Band gap, electron affinity and ionisation energy calculated for films with (10-10) faces that contain nitrogen

Using GPAW, we computed the band gap, electron affinity and ionisation energy of 7 films with (10-10) faces that contain nitrogen at the HSE06@PBE level. The results are listed in the table. The structures entering the calculations were taken from an earlier relaxation with PBE.

| crystal | crystal structure | film | band gap (eV) | electron affinity (eV) | ionisation energy (eV) |
|---|---|---|---|---|---|
| BN(10-10) | wurtzite | 8.9 Å | 5.2 | 1.98 | 7.194 |
| Al5InN6(10-10) | P31m | 9.6 Å | 3.6 | 3.34 | 6.919 |
| Al5GaN6(10-10) | P31m | 4.7 Å | 3.1 | 3.17 | 6.274 |
| GaN(10-10) | wurtzite | 5.6 Å | 2.9 | 3.65 | 6.592 |
| AlN(10-10) | P6_3/mmc | 5.7 Å | 2.9 | 2.94 | 5.842 |
| AlGa2In3N6(10-10) | P31m | 15.2 Å | 1.6 | 4.41 | 6.030 |
| AlIn5N6(10-10) | P31m | 5.3 Å | 1.2 | 4.65 | 5.828 |

The electron affinity ranges from 1.98 eV for BN(10-10) to 4.65 eV for AlIn5N6(10-10). A larger band gap is, for most of the crystals, accompanied by a smaller electron affinity.

For Al5InN6(10-10) and AlN(10-10) the trend is reversed: Al5InN6(10-10) has the larger band gap of the two (3.6 eV against 2.9 eV), while its electron affinity is larger (3.34 eV against 2.94 eV). Separating the 3 crystals that contain indium from the rest gives mean values of the electron affinity of 4.13 eV and 2.94 eV, respectively.